Calculated values of basal-plane lattice thermal conductivity at 300 K, band gap and lattice parameter a for 7 crystals of space group P3m1 that contain arsenic are given below. All runs used r2SCAN in the unnamed plane-wave code.

<table>
<tr><th>crystal</th><th>basal-plane lattice thermal conductivity at 300 K (W/(m K))</th><th>band gap (eV)</th><th>a (Å)</th></tr>
<tr><td>In3SbAsP</td><td>13</td><td>0.000</td><td>4.375</td></tr>
<tr><td>Ga4In2Sb3As3</td><td>17</td><td>0.000</td><td>4.281</td></tr>
<tr><td>Ga2SbAs</td><td>21</td><td>0.000</td><td>4.162</td></tr>
<tr><td>Ga3SbAsP</td><td>24</td><td>0.000</td><td>4.068</td></tr>
<tr><td>Al3SbAsP</td><td>41</td><td>0.834</td><td>4.080</td></tr>
<tr><td>GaB2SbAs2</td><td>58</td><td>0.535</td><td>3.700</td></tr>
<tr><td>B3SbAsP</td><td>193</td><td>0.613</td><td>3.443</td></tr>
</table>

Crystals with a higher basal-plane lattice thermal conductivity at 300 K mostly had a smaller lattice parameter a. Against this tendency, the lattice parameter a of Al3SbAsP (4.080 Å) was larger than that of Ga3SbAsP (4.068 Å), even though Al3SbAsP had the higher basal-plane lattice thermal conductivity at 300 K (41 W/(m K) against 24 W/(m K)). With one element replaced by the next one down its group, the basal-plane lattice thermal conductivity at 300 K went down each time (B3SbAsP 193 W/(m K), Al3SbAsP 41 W/(m K), Ga3SbAsP 24 W/(m K), In3SbAsP 13 W/(m K)). The basal-plane lattice thermal conductivity at 300 K ranged from 13 W/(m K) for In3SbAsP up to 193 W/(m K) for B3SbAsP.